Computed mean nearest-neighbour distance and formation energy of selected crystals of three elements

For 13 crystals of three elements, the mean nearest-neighbour distance and formation energy were calculated with r2SCAN+D3(BJ) using VASP, and the results are given below. The mean atomic mass in the table is not a calculated result but follows directly from the formula.

| crystal | mean nearest-neighbour distance (Å) | formation energy (eV/atom) | mean atomic mass (u) |
|---|---|---|---|
| In3SbTe6 (R3m) | 2.9498 | -0.32 | 123.18 |
| Sb4Te3Se3 (C2/m) | 2.8859 | -0.20 | 110.68 |
| Sn2TeSe3 (P-3m1) | 2.7744 | -0.35 | 100.32 |
| NaBiS2 (P4/mmm) | 2.7504 | -0.88 | 74.02 |
| In2TeSe (P6_3mc) | 2.7416 | -0.54 | 109.05 |
| GeSnSe4 (P2/m) | 2.6017 | -0.29 | 84.54 |
| In2SeS (R3m) | 2.5829 | -0.70 | 85.17 |
| PtSn2S6 (C2/m) | 2.4632 | -0.57 | 69.43 |
| VI2Cl2 (Cmmm) | 2.4296 | -1.09 | 75.13 |
| ZrPt2S6 (P-31m) | 2.4204 | -0.86 | 74.86 |
| WMo3S8 (Pm) | 2.4058 | -0.85 | 60.68 |
| LiSi2N3 (Cmc2_1) | 1.7634 | -1.44 | 17.52 |
| B8P3N5 (P3m1) | 1.6306 | -0.42 | 15.59 |

Crystals with a higher mean atomic mass mostly have a larger mean nearest-neighbour distance as well. In2SeS goes against this tendency: its mean atomic mass is higher than that of NaBiS2 (85.17 u against 74.02 u), yet its mean nearest-neighbour distance is smaller (2.5829 Å against 2.7504 Å).

The comparison of ZrPt2S6 and PtSn2S6 gives one more exception. For ZrPt2S6, the mean atomic mass is 74.86 u and the mean nearest-neighbour distance is 2.4204 Å, while for PtSn2S6 they are 69.43 u and 2.4632 Å, so here the higher mean atomic mass comes with a mean nearest-neighbour distance that is smaller. The mean nearest-neighbour distance ranges from 1.6306 Å for B8P3N5 to 2.9498 Å for In3SbTe6.